**Calculated surface energy and mean nearest-neighbour distance of films that contain vanadium**

For 10 films that contain vanadium we calculated the surface energy and mean nearest-neighbour distance with PBE in the unnamed code. The values are set out in the following table.

```
crystal,crystal structure,film,surface energy (J/m²),mean nearest-neighbour distance (Å)
V2Cd2O7(110),C2/m,11.1 Å,0.3,1.81
VFeB2(010),Amm2,4.5 Å,3.7,1.94
HfVN2(11-20),P-6m2,7.4 Å,2.0,2.04
ScNb2VB4(010),Amm2,8.3 Å,3.1,2.05
Nb3VC2(11-20),P3m1,7.7 Å,2.9,2.07
Zr2Ti2VN5(010),Immm,4.4 Å,1.2,2.11
VCoSi(110),half-Heusler,15.3 Å,2.7,2.31
HfVSi4(010),Amm2,8.9 Å,1.6,2.49
VAl3(100),I4/mmm,3.8 Å,1.9,2.63
VCrPt4(100),C2/m,12.6 Å,2.0,2.67
```

For this set of crystals, knowing the mean nearest-neighbour distance gives little guide to the surface energy. For surface energy, the extremes are VFeB2(010) at 3.7 J/m² and V2Cd2O7(110) at 0.3 J/m², the former being the highest and the latter the lowest in the table.